# Data set: bulk modulus and band gap of crystals of two elements

For each of 6 crystals of two elements, the file records the bulk modulus and band gap as calculated with LDA using the unnamed code.

| crystal | structure | bulk modulus (GPa) | band gap (eV) |
|---|---|---|---|
| HoPt2 | Fd-3m | 187 | 0.0 |
| GaSb | Immm | 66 | 0.0 |
| TiSi2 | Cmcm | 144 | 0.0 |
| LiB | P6_3/mmc | 63 | 0.0 |
| PbI2 | R-3m | 16 | 1.9 |
| MgSe | F-43m | 51 | 2.5 |

- There is a broad tendency for a higher bulk modulus to go with a smaller band gap.
- One counter-example is MgSe, whose bulk modulus of 51 GPa is higher than the 16 GPa of PbI2. Even so, its band gap is larger, at 2.5 eV compared with 1.9 eV.
- Across the set, bulk modulus ranges from 16 GPa for PbI2 to 187 GPa for HoPt2.